## Table of density and volume per atom for crystals that contain arsenic

This table gives the density and volume per atom for 9 crystals that contain arsenic. The values come from calculations with LDA, done in SIESTA. The mean atomic mass in the table was not calculated. It is taken from the formula.

```
crystal,structure,density (g/cm³),volume per atom (Å³),mean atomic mass (u)
Sn2AsI,R-3m,6.222,29.3,110
AlGaIn2Sb2As2,Cm,5.338,28.0,90
Cd2Sn2AsP3,C2,5.159,25.4,79
AlIn3AsP3,Pmmm,5.647,19.8,67
Ga3AlAs4,R3m,4.960,22.4,67
Ga3InAs2P2,Cm,4.954,22.5,67
Ga4As3N,I-42m,5.662,19.0,65
Ga4AsP3,P-43m,4.511,20.6,56
NaMgAs,P4/nmm,3.071,22.0,41
```

Most crystals with a higher mean atomic mass also have a larger volume per atom. The rule is not strict. Compare AlIn3AsP3 with NaMgAs. The mean atomic mass is higher for AlIn3AsP3 (67 u) than for NaMgAs (41 u). Still, the volume per atom of AlIn3AsP3 is smaller, at 19.8 Å³ against 22.0 Å³. Of all crystals in the table, Sn2AsI has the largest volume per atom, at 29.3 Å³. The smallest volume per atom belongs to Ga4As3N, at 19.0 Å³. A calculated crystal is not necessarily one that can be made. These calculations do not decide this. Some of the crystals here are known only on paper.